### Calculated effective hole mass, minimum direct gap and formation energy for crystals that contain selenium

Here I have collected effective hole mass, minimum direct gap and formation energy for 11 crystals that contain selenium. All values were calculated with PBE+D3(BJ), using SIESTA.

\begin{tabular}{lrrr}
\hline
crystal & hole mass (mₑ) & minimum direct gap (eV) & formation energy (eV/atom) \\
\hline
Sb2Se3 (Pnma) & 0.428 & 0.874 & -0.28 \\
Cd6Te4SeS (C222) & 0.167 & 0.667 & -0.38 \\
Zn6Te4SeS (C222) & 0.216 & 1.159 & -0.38 \\
Sn5Se7S3 (Cm) & 0.735 & 0.829 & -0.44 \\
Ga3InSe4 (P3m1) & 0.148 & 0.475 & -0.55 \\
Ga2In4Se5S (Cm) & 0.168 & 0.541 & -0.55 \\
Cd7Se6S (Imm2) & 0.193 & 0.727 & -0.56 \\
BiSbSe2I2 (P2\_1/m) & 1.036 & 1.352 & -0.57 \\
Al4Se3S (P3m1) & 0.457 & 2.238 & -0.75 \\
Al2SeS (R3m) & 0.492 & 2.498 & -0.81 \\
Mg7Se6S (Imm2) & 0.826 & 2.747 & -1.28 \\
\hline
\end{tabular}

The effective hole mass is largest for BiSbSe2I2, with 1.036 mₑ, and smallest for Ga3InSe4, with 0.148 mₑ. On the whole, the minimum direct gap rises with the effective hole mass: where the effective hole mass is larger, the minimum direct gap is mostly larger too. Sn5Se7S3 and Zn6Te4SeS go against this tendency. Sn5Se7S3 has the larger effective hole mass (0.735 mₑ against 0.216 mₑ), yet its minimum direct gap is smaller (0.829 eV against 1.159 eV).